A comparison of films with (110) faces by electron affinity, band gap and ionisation energy

The table below lists the electron affinity, band gap and ionisation energy of 17 films with (110) faces, all of which I calculated with LDA in GPAW 26.7.0.

```
crystal         crystal structure                     film  electron affinity (eV)  band gap (eV)  ionisation energy (eV)
ZrHfO4(110)                I4_1/a                    7.1 Å                     2.6            3.4                   6.019
GaP(110)                        –    8 Å, P at the surface                     4.5            1.1                   5.552
MgO(110)              zinc blende                   11.2 Å                     2.9            3.0                   5.835
In3AsP2(110)                    –  12 Å, As at the surface                     4.2            0.9                   5.108
SiC(110)              zinc blende          7.7 Å, H-capped                     3.3            2.0                   5.278
Si2N2O(110)                Cmc2_1                   14.0 Å                     3.2            3.7                   6.957
BeSe(110)             zinc blende                    7.2 Å                     3.8            2.4                   6.169
In5Bi2Sb3(110)                  –  11 Å, Bi at the surface                     4.0            0.4                   4.382
CaF2(110)                fluorite                    3.8 Å                     1.4            6.2                   7.603
GaSb(110)             zinc blende                    4.3 Å                     3.9            1.0                   4.831
Sc2Si2O7(110)                C2/m                    5.0 Å                     3.6            3.7                   7.274
Pb2SeS(110)                P4/mmm                    8.9 Å                     4.0            0.5                   4.482
SiS2(110)                   I-42d                    5.7 Å                     4.7            2.0                   6.774
KNa2TlH4(110)                   –  10 Å, Tl at the surface                     2.3            1.4                   3.676
CdTe(110)             zinc blende                    9.1 Å                     4.1            1.4                   5.421
SrF2(110)                fluorite                   10.0 Å                     1.1            5.7                   6.762
ZnTe(110)             zinc blende                    8.5 Å                     3.4            1.9                   5.302
```

At the top of the range for electron affinity is SiS2(110) with 4.7 eV, and at the bottom is SrF2(110) with 1.1 eV. Crystals with a larger band gap mostly have a smaller electron affinity, though this is a tendency and not a strict rule. I noticed at least one case that does not fit. With 3.7 eV, the band gap of Sc2Si2O7(110) is larger than the 1.4 eV of KNa2TlH4(110), but the electron affinity of Sc2Si2O7(110) is larger, at 3.6 eV against 2.3 eV.